## Defect formation energy and gap between filled and empty levels across point defects in crystals that contain germanium, calculated values

For 12 point defects in crystals that contain germanium I calculated the defect formation energy and gap between filled and empty levels with r2SCAN in VASP. The results are in the table that follows.

```
crystal,crystal structure,defect,defect formation energy (eV),gap between filled and empty levels (eV)
Ge4Te3S,Pm,"Ge vacancy (site 3 of 4), cell of 31 atoms",0.42,0.000
Si5Ge7N16,P1,"N vacancy (site 10 of 16), cell of 27 atoms",3.94,0.206
Zr2SiGeO8,I-4,"O vacancy (next to 1 Si), cell of 23 atoms",6.31,2.377
Si8Ge7C,C2,"Si vacancy (site 4 of 4), cell of 31 atoms",2.64,0.000
SiGe3O8,P2/m,"Si-on-Ge antisite (site 2 of 2), cell of 48 atoms",-3.07,3.190
Si5GeN8,Pm,"Si vacancy (site 4 of 5), cell of 27 atoms",11.84,0.286
BaLiAgGeSe4,I-4,"Se-on-Ge antisite, cell of 32 atoms",2.68,1.213
CuAgHgGeTe4,I-4,"Ag vacancy, cell of 31 atoms",0.48,0.000
Si11Ge3,Cm,"Ge vacancy (site 1 of 3), cell of 55 atoms",3.84,0.000
SiGe2Sn3N8,Imm2,"Sn-on-Ge antisite, cell of 28 atoms",0.38,1.424
Si5Ge3Sn2,Cm,"Si-on-Sn antisite (next to 2 Ge and 2 Si), cell of 30 atoms",-0.16,0.421
Mg2GeO4,spinel,"O vacancy, cell of 27 atoms",4.98,2.725
```

Within this table, the gap between filled and empty levels does not follow the defect formation energy in either direction. I split the table into the 3 crystals that contain oxygen and the remainder. The mean gap between filled and empty levels is 2.764 eV in the first group and 0.394 eV in the second.

I treat the defects as neutral, with energies for exchanging atoms with the pure elements.